Calculated density, mean nearest-neighbour distance and formation energy for crystals that contain platinum

I calculated the density, mean nearest-neighbour distance and formation energy of 10 crystals that contain platinum with WC, using SIESTA, and the values are collected in the table below. Keep in mind that the mean atomic mass is not a computed result. It is fixed by the composition.

| crystal | structure | density (g/cm³) | mean nearest-neighbour distance (Å) | mean atomic mass (u) | formation energy (eV/atom) |
|---|---|---|---|---|---|
| PdPtSi2 | Pmn2_1 | 10.0 | 2.44 | 89 | -0.64 |
| Pt2Ru2Si3Ge | Pm | 10.7 | 2.43 | 94 | -0.59 |
| LiIn3Pt2 | R3m | 9.7 | 2.69 | 124 | -0.42 |
| CuPt | C2 | 16.0 | 2.63 | 129 | -0.10 |
| Na7Pt4Sb | R3 | 6.0 | 2.75 | 89 | 0.06 |
| ZnIn3Pt2 | R3m | 10.7 | 2.68 | 133 | -0.39 |
| Zn2PdPt | Pmmm | 12.9 | 2.64 | 108 | -0.57 |
| Ti2PdPtSi4 | Pm | 6.9 | 2.47 | 64 | -0.53 |
| Pt2Si | Pnma | 15.9 | 2.38 | 139 | -0.63 |
| AlPt3 | I4/mcm | 17.3 | 2.64 | 153 | -0.74 |

The spread in density is set by AlPt3, at 17.3 g/cm³, and Na7Pt4Sb, at 6.0 g/cm³. As far as I can see, density and mean atomic mass tend to rise together here. Pt2Ru2Si3Ge and LiIn3Pt2 don't fit the trend. Although Pt2Ru2Si3Ge has the higher density (10.7 g/cm³ versus 9.7 g/cm³), its mean atomic mass is lower: 94 u against 124 u. LiIn3Pt2 has the heavier atoms, yet it is less dense than Pt2Ru2Si3Ge. This comes from the larger volume per atom, 21.066 Å³ compared with 14.511 Å³.